**Results for films that contain oxygen: electron affinity and minimum direct gap**

Calculations with PBE+D3(BJ) in VASP yield the electron affinity and minimum direct gap of 7 films that contain oxygen, which the table collects. All structures used here had first been relaxed with PBE.

```
crystal        crystal structure    film  electron affinity (eV)  minimum direct gap (eV)
CsNa2BO3(100)               Pmmn   5.9 Å                    1.12                     1.77
LaAgSO(100)               P4/nmm  16.4 Å                    2.89                     1.12
MgSiO3(100)                 C2/m  20.8 Å                    3.38                     3.17
SiO2(0001)                P3_221   9.2 Å                    4.88                     3.55
GeO2(0001)                P3_121  13.4 Å                    5.13                     3.38
GeSnO4(100)              P-42_1m   7.0 Å                    6.32                     1.69
Sn3PbO8(010)                Cmmm  10.4 Å                    6.96                     0.28
```

With 3.55 eV, SiO2(0001) has the largest minimum direct gap of all, while the minimum direct gap of Sn3PbO8(010), 0.28 eV, is the smallest in the table. The minimum direct gap does not follow the electron affinity in any recognisable way within this table.